Calculated minimum direct gaps for crystals of three elements

Here we list minimum direct gaps for 11 crystals of three elements. The calculations used PBE and were run in GPAW. The structures used here come from an earlier relaxation with PBEsol. The mean atomic mass is given by the formula of each crystal. It is not a result of the calculations.

```
crystal	structure	minimum direct gap (eV)	mean atomic mass (u)
Si5GeN8	I-4	3.87	23.22
Na2Zn2S3	P2_1/c	2.17	38.99
BaTiO3	C222_1	2.03	46.64
Na2TiCl6	Fm-3m	1.94	34.06
AgSbF4	Cmmm	1.69	50.94
LiCuBr2	Pmn2_1	1.51	57.57
In4GeO8	C2/m	1.39	50.76
CdGeP2	I-42d	0.89	61.75
Ga2InN3	C222_1	0.87	49.38
In3AsP2	I-4m2	0.31	80.22
GaInS3	C2/m	0.29	56.14
```

Crystals with a larger minimum direct gap mostly have a lower mean atomic mass. There are exceptions. The trend does not hold for LiCuBr2 and Ga2InN3. Minimum direct gap: 1.51 eV for LiCuBr2, 0.87 eV for Ga2InN3. Mean atomic mass: 57.57 u for LiCuBr2, 49.38 u for Ga2InN3. So LiCuBr2 has the larger minimum direct gap, but its mean atomic mass is higher.

CdGeP2 and GaInS3 also break the trend. Minimum direct gap: 0.89 eV for CdGeP2, 0.29 eV for GaInS3. Mean atomic mass: 61.75 u for CdGeP2, 56.14 u for GaInS3. So CdGeP2 has the larger minimum direct gap but the higher mean atomic mass. The minimum direct gap is largest for Si5GeN8 and smallest for GaInS3. The values are 3.87 eV and 0.29 eV. For the 4 crystals that contain indium, the minimum direct gap averages 0.71 eV. For the remaining crystals it averages 2.01 eV.